### Crystals that contain indium and their calculated band gap and Debye temperature

Listed below are the calculated band gap and Debye temperature of 8 crystals that contain indium. All values come from LDA calculations carried out in CP2K.

| crystal | band gap (eV) | elastic Debye temperature (K) |
|---|---|---|
| In3SbP2 (P3m1) | 0.0 | 250.1 |
| YInAg2S4 (I-4) | 1.2 | 159.9 |
| GaIn3Sb2As2 (Pmm2) | 0.0 | 227.6 |
| In2SbP (P-4m2) | 0.0 | 238.4 |
| Al3Ga2InP6 (P31m) | 1.4 | 443.4 |
| GaIn3As4 (P-43m) | 0.0 | 258.2 |
| Al2GaInSb4 (Pm) | 0.3 | 257.1 |
| AlIn3Sb3P (R3m) | 0.2 | 237.8 |

No clear connection between the Debye temperature and the band gap can be seen among these crystals. The 5 crystals that contain antimony have a mean band gap of 0.1 eV, while the others have a mean of 0.9 eV.